## Crystals of three elements compared by maximum atomic spin moments

Below are the maximum atomic spin moments of 7 crystals of three elements. They come from r2SCAN calculations in VASP 6.6.1. We used structures relaxed with PBE+U. The mean atomic mass is not a calculated result. It follows from the formula.

| crystal | max. spin moment of an atom (μB) | mean atomic mass (u) |
|---|---|---|
| LiV2O4 (Imma) | 1.46 | 24.69 |
| K2CrO3 (Cmce) | 1.75 | 29.70 |
| Co5Cu3O8 (C2/m) | 2.62 | 38.33 |
| Rb2Cr6O13 (C2/m) | 2.38 | 32.90 |
| HfCoF6 (Cmme) | 2.79 | 43.93 |
| Cr4GeO8 (C2/m) | 2.93 | 31.43 |
| Li3FeO3 (Pnma) | 3.88 | 17.81 |

In this table, mean atomic mass and maximum atomic spin moment show no clear relation. The maximum atomic spin moment is largest for Li3FeO3, at 3.88 μB, and smallest for LiV2O4, at 1.46 μB.